### Computed maximum gap near the Fermi level and maximum atomic spin moment for point defects in crystals that contain oxygen

For 7 point defects in crystals that contain oxygen, the table gives the maximum gap near the Fermi level and maximum atomic spin moment as obtained from MS-B86bl calculations carried out with VASP 6.6.1. Before these calculations, the structures were relaxed with a different method, r2SCAN.

| crystal | crystal structure | defect | max. gap near the Fermi level (eV) | max. spin moment of an atom (μB) |
|---|---|---|---|---|
| ScVO4 | I4_1/a | Mn-doped, cell of 24 atoms | 1.726 | 1.6 |
| TaInO4 | P2/c | Re-doped, cell of 24 atoms | 2.155 | 1.5 |
| Ca2SnO4 | Pbam | Cd-doped, cell of 28 atoms | 2.220 | 0.3 |
| LiNbO3 | R3c | 25% Si | 3.097 | 1.0 |
| Si2N2O | Cmc2_1 | Na-doped, cell of 30 atoms | 4.095 | 0.5 |
| SrWO4 | I4_1/a | K-doped, cell of 24 atoms | 4.680 | 0.1 |
| SiO2 | I-42d | Ga-doped, cell of 48 atoms | 6.187 | 0.1 |

- Of the crystals listed, Ga-doped SiO2 has the largest maximum gap near the Fermi level, 6.187 eV, and Mn-doped ScVO4 the smallest, 1.726 eV.
- If the crystals are compared in pairs, the one with the larger maximum gap near the Fermi level mostly has the smaller maximum atomic spin moment.
- An exception is found in LiNbO3 with 25% Si and Cd-doped Ca2SnO4, where the crystal with the larger maximum gap near the Fermi level, LiNbO3 with 25% Si (3.097 eV against 2.220 eV), has the larger maximum atomic spin moment, 1.0 μB against 0.3 μB.